Listed below are density of states near the Fermi level and substitution energy for 15 point defects in crystals that contain tin. None of the values is measured, since all come from PBEsol calculations in VASP.

| crystal | crystal structure | defect | DOS within 0.4 eV of the Fermi level (states/eV per atom) | substitution energy (eV) |
|---|---|---|---|---|
| Zr2Hf3Sn | Pmm2 | Sc-doped, cell of 24 atoms | 0.94 | -0.02 |
| La3Co4Sn13 | Pm-3n | Al-doped, cell of 40 atoms | 0.42 | 0.42 |
| Cu2AgSn | P-6m2 | Ge-doped, cell of 32 atoms | 0.41 | 0.26 |
| MgAu2Sn2Pb | R3m | Bi-doped, cell of 24 atoms | 0.38 | 0.02 |
| Ir5Sn7 | I4mm | Sb-doped, cell of 36 atoms | 0.38 | 0.07 |
| Sr2RuSnO6 | I4/m | V-doped, cell of 40 atoms | 0.37 | -4.78 |
| MnCu2SnS4 | I-42m | Ni-doped, cell of 32 atoms | 0.27 | 0.21 |
| CuAg5Sn2 | Pm | Sb-doped, cell of 32 atoms | 0.27 | 0.30 |
| Cs4Au7Sn2 | R-3m | Li-doped, cell of 26 atoms | 0.26 | -0.04 |
| Ag5HgSn2 | Pm | In-doped, cell of 32 atoms | 0.25 | -0.19 |
| BaZnSnSb2 | Cmc2_1 | Se-doped, cell of 30 atoms | 0.23 | -0.63 |
| SiSn2C | P-4m2 | Ga-doped, cell of 32 atoms | 0.20 | -0.22 |
| Si4Ge3Sn | P3m1 | Bi-doped, cell of 32 atoms | 0.17 | 0.88 |
| SnGeSiC | R3m | As-doped, cell of 28 atoms | 0.15 | 1.62 |
| Si4GeSn2C5 | Pm | Bi-doped, cell of 24 atoms | 0.14 | 0.82 |

Of the crystals listed, As-doped SnGeSiC has the highest substitution energy, at 1.62 eV. The lowest substitution energy belongs to V-doped Sr2RuSnO6, at -4.78 eV. The substitution energy varies without a clear dependence on the density of states near the Fermi level. The mean substitution energy is 1.11 eV over the 3 crystals that contain germanium. Over all other crystals it is -0.38 eV. Each defect is taken as neutral. Its energy is defined for atoms exchanged with the pure elements.